# Results for crystals of space group I-42m: minimum direct gap and volume per atom

This table collects 11 crystals of space group I-42m. Their minimum direct gap and volume per atom were calculated with GPAW at the LDA level. Unlike the other columns, the mean atomic mass is worked out from the formula alone.

```
crystal	minimum direct gap (eV)	mean atomic mass (u)	volume per atom (Å³)
Zr3TiO8	3.5	37.46	10.524
GaAl3N4	3.4	25.84	10.594
TiSn3O8	2.4	44.33	10.598
BaCaTi2O6	2.0	36.91	11.613
Mg2GaAuS4	1.5	55.44	21.100
ZnCu2SiS4	1.3	43.60	17.078
AlIn3P4	1.2	61.92	23.364
Al3GaSb4	1.0	79.71	28.224
Ga3AlAs4	0.8	66.98	22.346
AlIn3As4	0.2	83.89	25.889
AlIn3Sb4	0.2	107.31	31.922
```

On the whole, volume per atom and minimum direct gap move in opposite directions here: a larger volume per atom usually comes with a smaller minimum direct gap. One exception is Mg2GaAuS4. Its volume per atom is larger than that of ZnCu2SiS4 (21.100 Å³ against 17.078 Å³), yet its minimum direct gap is larger (1.5 eV against 1.3 eV). Grouping the rows helps here: the crystals that contain indium, 3 in all, have a mean minimum direct gap of 0.5 eV, and the others have a mean of 2.0 eV.